For 11 films with (110) faces we calculated the electron affinity and band gap with LDA in GPAW, and the results are gathered in the table below. Structure relaxation was done separately with PBEsol before the calculations shown here.

| crystal | crystal structure | film | electron affinity (eV) | band gap (eV) |
|---|---|---|---|---|
| Si(110) | Ia-3 | 4.7 Å, H-capped | 3.179 | 1.963 |
| SiC(110) | zinc blende | 10.8 Å, H-capped | 3.509 | 1.739 |
| Pb2SeS(110) | P4/mmm | 12.0 Å | 3.636 | 0.922 |
| MgWO4(110) | I4_1/amd | 9.5 Å | 3.876 | 3.708 |
| GaAlAs2(110) | Pmn2_1 | 10.8 Å | 4.090 | 0.943 |
| InAs(110) | zinc blende | 10.7 Å | 4.355 | 0.609 |
| Ga2BiSb(110) | – | 9 Å, Sb at the surface | 4.384 | 0.243 |
| AlSb(110) | zinc blende | 8.7 Å | 4.392 | 0.682 |
| Ga2SbAs(110) | – | 9 Å, As at the surface | 4.394 | 0.539 |
| AlCuSe2(110) | I-42d | 5.9 Å | 5.072 | 0.635 |
| TiSnS4(110) | Imma | 7.5 Å | 5.748 | 0.534 |

Looking at the electron affinity, the values span from 3.179 eV for Si(110) to 5.748 eV for TiSnS4(110). There is a general tendency for the electron affinity to be smaller in crystals whose band gap is larger, with some exceptions. One exception to this is AlCuSe2(110), which has a larger band gap than Ga2BiSb(110) (0.635 eV against 0.243 eV), yet its electron affinity of 5.072 eV is larger than the 4.384 eV of Ga2BiSb(110). A similar band gap does not guarantee a similar electron affinity, as Ga2SbAs(110) and TiSnS4(110) show. Their band gap values are 0.539 eV and 0.534 eV, but their electron affinity values are 4.394 eV and 5.748 eV.